### Distance to the site's neighbours, change in volume per atom, substitution energy and density of states near the Fermi level of point defects in crystals that contain carbon

Below are 16 point defects in crystals that contain carbon. For each, distance to the site's neighbours, change in volume per atom, substitution energy and density of states near the Fermi level were calculated with r2SCAN, using VASP 6.6.1.

| crystal | crystal structure | defect | mean distance to neighbours (Å) | change in volume (%) | substitution energy (eV) | DOS within 0.4 eV of the Fermi level (states/eV per atom) |
|---|---|---|---|---|---|---|
| Si4GeC3 | Amm2 | P-doped, cell of 32 atoms | 2.1601 | −0.905 | −1.729 | 0.1 |
| Si3Ge3C2 | P3m1 | Sb-doped, cell of 32 atoms | 2.4922 | 2.236 | 1.506 | 0.2 |
| Ge3Sn2C | P3m1 | N-doped, cell of 24 atoms | 1.9517 | 0.510 | −0.695 | 0.2 |
| HfTiC2 | R-3m | B-doped, cell of 28 atoms | 2.2978 | 0.784 | 1.381 | 0.2 |
| Hf2CN | P2/m | H-doped, cell of 24 atoms | 2.3400 | 0.039 | 3.395 | 0.2 |
| Zr2CS | P6_3/mmc | Se-doped, cell of 32 atoms | 2.7391 | 0.822 | 0.762 | 0.2 |
| ZrHfCN | R3m | S-doped, cell of 28 atoms | 2.4922 | 2.710 | 0.440 | 0.2 |
| Hf4CN3 | Pm-3m | B-doped, cell of 32 atoms | 2.2822 | 0.683 | 0.739 | 0.3 |
| Hf2Ta2NbC5 | C2/m | B-doped, cell of 30 atoms | 2.2757 | 0.574 | 0.231 | 0.3 |
| Zr2HfCN2 | P3m1 | O-doped, cell of 24 atoms | 2.3779 | 0.149 | −1.475 | 0.3 |
| TaC | rock salt | Ge-doped, cell of 54 atoms | 2.4427 | 2.103 | 4.306 | 0.3 |
| Ti3SiC2 | P6_3/mmc | P-doped, cell of 48 atoms | 2.2876 | 1.888 | 1.408 | 0.3 |
| TiMoC2 | R-3m | N-doped, cell of 28 atoms | 2.2206 | −0.105 | −1.340 | 0.3 |
| Nb4Al2CN | P-3m1 | Ti-doped, cell of 32 atoms | 2.1165 | −0.472 | −0.619 | 0.3 |
| TaNbC2 | R-3m | W-doped, cell of 28 atoms | 2.2309 | −0.549 | 1.876 | 0.3 |
| HfWCN | P3m1 | Nb-doped, cell of 36 atoms | 2.3055 | −0.422 | 0.088 | 0.4 |

Crystals with a larger change in volume per atom mostly have a larger distance to the site's neighbours as well. N-doped Ge3Sn2C and W-doped TaNbC2 break the trend. The change in volume per atom is larger for N-doped Ge3Sn2C (0.510 %) than for W-doped TaNbC2 (−0.549 %). The distance to the site's neighbours is smaller for N-doped Ge3Sn2C (1.9517 Å) than for W-doped TaNbC2 (2.2309 Å). A further exception follows. B-doped Hf4CN3 has a larger change in volume per atom than H-doped Hf2CN (0.683 % against 0.039 %). Its distance to the site's neighbours is smaller (2.2822 Å against 2.3400 Å). 3 crystals contain zirconium. Their mean distance to the site's neighbours is 2.5364 Å. For the others it is 2.2618 Å. Conditions: neutral defects, with atoms exchanged with the pure elements.